Elastic constant C13, effective electron mass and refractive index of selected crystals that contain oxygen

The table below lists elastic constant C13, effective electron mass and refractive index for 9 crystals that contain oxygen, calculated with PBE in VASP.

```
crystal    structure  C13 (GPa)  electron mass (mₑ)  long-wavelength refractive index
Zr2TiSiO8      I-4m2     134.81                 1.6                              2.17
Al2O3           R-3c     107.37                 0.4                              1.81
MgSiO3           R32      95.66                 0.4                              1.81
Y2O3            R-3c      86.91                 0.5                              2.03
AlGaIn2O6         R3      85.61                 0.2                              2.12
LiTaO3           R-3      16.41                 2.9                              2.03
SiO2          P3_221       8.32                 0.5                              1.55
SiO2        P4_12_12      −6.82                 0.5                              1.49
Li2MgC2O6        R-3     −11.71                 1.6                              1.61
```

Elastic constant C13 ranges from −11.71 GPa for Li2MgC2O6 to 134.81 GPa for Zr2TiSiO8. Sorting by refractive index roughly sorts by elastic constant C13 as well, with a higher refractive index usually meaning a higher elastic constant C13. AlGaIn2O6 and Al2O3 do not fit the tendency. The refractive index of AlGaIn2O6 is higher (2.12 against 1.81), while its elastic constant C13 is lower (85.61 GPa against 107.37 GPa).

These results don't establish that all the crystals can be made. A few exist only on paper.